The table lists density and volume per atom for 10 crystals that contain calcium, calculated with PBEsol in GPAW. Mean atomic mass comes from the formula alone, not from the calculations.

```
crystal    structure  mean atomic mass (u)  density (g/cm³)  volume per atom (Å³)
CaAl2Si2        P4mm                 30.04            2.134                 23.38
Cs2CaF4       I4/mmm                 54.56            4.311                 21.01
CaTa2SnO7       Imma                 57.52            7.233                 13.21
SrCa            Pmmn                 63.85            2.309                 45.93
Ca2TeSe         P4mm                 71.68            4.194                 28.38
Ca2Ag2TeC      P-6m2                 72.58            5.573                 21.63
CaMgPb2P4        I-4                 75.33            4.434                 28.21
Ca2AgPd2        Immm                 80.17            6.247                 21.31
CaMgW2Se8        I-4                 88.65            5.656                 26.03
Ca2Ga3Pb3      P-4m2                113.87            7.811                 24.21
```

Crystals with a higher density mostly have a higher mean atomic mass. CaTa2SnO7 and CaMgPb2P4 run against this: CaTa2SnO7 has the higher density (7.233 g/cm³ against 4.434 g/cm³), yet its mean atomic mass is lower, 57.52 u against 75.33 u.

The lower density of CaMgPb2P4 comes entirely from the room its atoms take up (28.21 Å³ each, against 13.21 Å³ for CaTa2SnO7). Its atoms are heavier, which works the other way but not by enough. A further exception: Cs2CaF4 has the higher density (4.311 g/cm³ against 2.309 g/cm³), yet its mean atomic mass is lower than that of SrCa (54.56 u against 63.85 u). Volume per atom: 45.93 Å³ for SrCa, 21.01 Å³ for Cs2CaF4. This alone explains why SrCa is the less dense crystal even with heavier atoms, since density is mean atomic mass over volume per atom. The density is highest for Ca2Ga3Pb3 and lowest for CaAl2Si2, at 7.811 g/cm³ and 2.134 g/cm³.